Change in volume per atom and substitution energy across a set of point defects in crystals that contain nitrogen

Below are the change in volume per atom and substitution energy of 14 point defects in crystals that contain nitrogen. All values come from calculations with SevenNet-l3i5 in SevenNet 0.13.0.

| crystal | crystal structure | defect | change in volume (%) | substitution energy (eV) |
|---|---|---|---|---|
| CrMo3N4 | P-3m1 | Al-doped, cell of 32 atoms | −0.1 | −0.88 |
| Sc2AlInN4 | P2/m | Ti-doped, cell of 32 atoms | 0.2 | −1.38 |
| Hf3TaC2N2 | R-3m | Zr-doped, cell of 32 atoms | 0.2 | 0.30 |
| HfTiN2 | P4/mmm | O-doped, cell of 32 atoms | 0.3 | −1.19 |
| Al3GaIn2N6 | Cm | O-doped, cell of 36 atoms | 0.4 | −2.07 |
| ZrN | rock salt | C-doped, cell of 32 atoms | 0.5 | 1.36 |
| AlGa5N6 | Cm | O-doped, cell of 36 atoms | 0.6 | −1.30 |
| Nb2WCN2 | Amm2 | Sb-doped, cell of 30 atoms | 1.2 | 4.62 |
| SiGeN2O | Cm | F-doped, cell of 30 atoms | 1.2 | 0.61 |
| Al3AsN2 | Imm2 | Te-doped, cell of 30 atoms | 2.2 | 0.99 |
| Si3N4 | Fd-3m | Ga-doped, cell of 28 atoms | 2.3 | 2.21 |
| BN | zinc blende | As-doped, cell of 54 atoms | 3.7 | 8.87 |
| Zr3HfN4 | C2/m | Se-doped, cell of 32 atoms | 3.8 | 3.37 |
| MgSiN2 | Pna2_1 | Cl-doped, cell of 32 atoms | 6.1 | 4.95 |

At 8.87 eV, the substitution energy of As-doped BN is the highest in the set. That of O-doped Al3GaIn2N6, −2.07 eV, is the lowest. The substitution energy and the change in volume per atom tend to rise together: crystals with a higher substitution energy mostly show a larger change in volume per atom. An exception is Al-doped CrMo3N4 against O-doped Al3GaIn2N6: Al-doped CrMo3N4 has the higher substitution energy of the two (−0.88 eV against −2.07 eV), yet its change in volume per atom of −0.1 % is smaller than that of O-doped Al3GaIn2N6 (0.4 %). A further case runs counter to this pattern. Of the two, Zr-doped Hf3TaC2N2 has the higher substitution energy (0.30 eV, against −1.30 eV for O-doped AlGa5N6), and still its change in volume per atom is smaller, with 0.2 % compared with 0.6 %. On average, the substitution energy is −0.94 eV for the 4 crystals that contain aluminium and 2.42 eV for the rest. Here every defect is neutral, and atoms are exchanged with the pure elements when the energies are computed.